Computed values: density and volume per atom of crystals of three elements

Below are 11 crystals of three elements. For each, the density and volume per atom were calculated. The calculations used HSE12s in the unnamed code.

```json
[
  {"crystal": "Ca4As2O (I4/mmm)", "density (g/cm³)": 3.41, "volume per atom (Å³)": 22.7},
  {"crystal": "In4CuPd (P4/mmm)", "density (g/cm³)": 8.07, "volume per atom (Å³)": 21.6},
  {"crystal": "In4CoPd (P4/mmm)", "density (g/cm³)": 8.43, "volume per atom (Å³)": 20.5},
  {"crystal": "ScAgS2 (P-42_1m)", "density (g/cm³)": 4.63, "volume per atom (Å³)": 19.4},
  {"crystal": "GaCuS2 (I-42d)", "density (g/cm³)": 4.31, "volume per atom (Å³)": 19.0},
  {"crystal": "Ta3WSi2 (Fmm2)", "density (g/cm³)": 13.96, "volume per atom (Å³)": 15.5},
  {"crystal": "TiTaSi4 (F222)", "density (g/cm³)": 6.71, "volume per atom (Å³)": 14.1},
  {"crystal": "Al3NiCu2 (P4/mmm)", "density (g/cm³)": 5.82, "volume per atom (Å³)": 12.7},
  {"crystal": "Al3NiRu2 (P4/mmm)", "density (g/cm³)": 7.47, "volume per atom (Å³)": 12.7},
  {"crystal": "Al2NiCu (Heusler)", "density (g/cm³)": 5.92, "volume per atom (Å³)": 12.4},
  {"crystal": "LiCo2Si (Heusler)", "density (g/cm³)": 6.59, "volume per atom (Å³)": 9.6}
]
```

For Ta3WSi2, the density is 13.96 g/cm³. No other crystal here reaches that. At the other end stands Ca4As2O, with 3.41 g/cm³. The volume per atom and the density are not clearly related here.

To get the density, divide the mean atomic mass by the volume per atom. Use u for the mass and Å³ for the volume. Then multiply by 1.6605 for g/cm³. Split the table in two. The 3 crystals that contain silicon average 9.09 g/cm³ in density. The others average 6.01 g/cm³.